Table of ionisation energy, band gap and electron affinity: films that contain aluminium

The ionisation energy, band gap and electron affinity below were calculated for 8 films that contain aluminium with r2SCAN+D4, using VASP. The geometries come from an earlier relaxation with PBEsol.

| crystal | crystal structure | film | ionisation energy (eV) | band gap (eV) | electron affinity (eV) |
|---|---|---|---|---|---|
| Al2O3(100) | C2/m | 11.5 Å | 7.3 | 5.2 | 2.058 |
| LiAlO2(11-20) | R-3m | 5.6 Å | 6.2 | 4.1 | 2.060 |
| Al2AsP(11-20) | R3m | 9.9 Å | 5.8 | 1.2 | 4.620 |
| Al2GaInN4(010) | Cm | 8.1 Å | 5.7 | 1.8 | 3.820 |
| Al3InN4(11-20) | P3m1 | 8.0 Å | 5.5 | 1.8 | 3.721 |
| InAlSb2(11-20) | P3m1 | 8.9 Å | 5.1 | 1.2 | 3.861 |
| Al4C3(11-20) | R-3m | 8.3 Å | 4.9 | 1.2 | 3.688 |
| AlGa4Sb5(11-20) | R3m | 8.7 Å | 4.8 | 0.8 | 3.985 |

The ionisation energy is mostly higher where the band gap is larger. Against this tendency, the band gap of Al3InN4(11-20) exceeds that of Al2AsP(11-20) (1.8 eV against 1.2 eV), while its ionisation energy is lower: 5.5 eV against 5.8 eV. Ionisation energy ranges from 4.8 eV for AlGa4Sb5(11-20) to 7.3 eV for Al2O3(100).